## Crystals that contain hafnium: density and mean nearest-neighbour distance

We calculate the density and mean nearest-neighbour distance of 8 crystals that contain hafnium with PBEsol in VASP, and the following table reports the results.

| crystal | structure | density (g/cm³) | mean nearest-neighbour distance (Å) |
|---|---|---|---|
| Mg2HfB6 | R-3m | 5.61 | 2.004 |
| HfGe2SnO6 | P4/m | 7.14 | 2.121 |
| CaHfSnPbO6 | F-43m | 7.91 | 2.200 |
| HfGeTe | P4/nmm | 10.14 | 2.828 |
| ZrHfInTlO6 | Cm | 5.78 | 2.029 |
| BaHfC2 | R3m | 6.67 | 2.209 |
| CaHf2Pb2 | P4/nmm | 9.83 | 2.997 |
| HfSi3Ge2C2 | Pmm2 | 5.68 | 2.047 |

The density and the mean nearest-neighbour distance largely move together: where the density is higher, the mean nearest-neighbour distance is usually larger too. Compare HfGe2SnO6 with BaHfC2. The density of HfGe2SnO6 is higher (7.14 g/cm³ against 6.67 g/cm³), while its mean nearest-neighbour distance is smaller (2.121 Å against 2.209 Å). HfGeTe shows the highest density in the table (10.14 g/cm³), while Mg2HfB6 shows the lowest (5.61 g/cm³).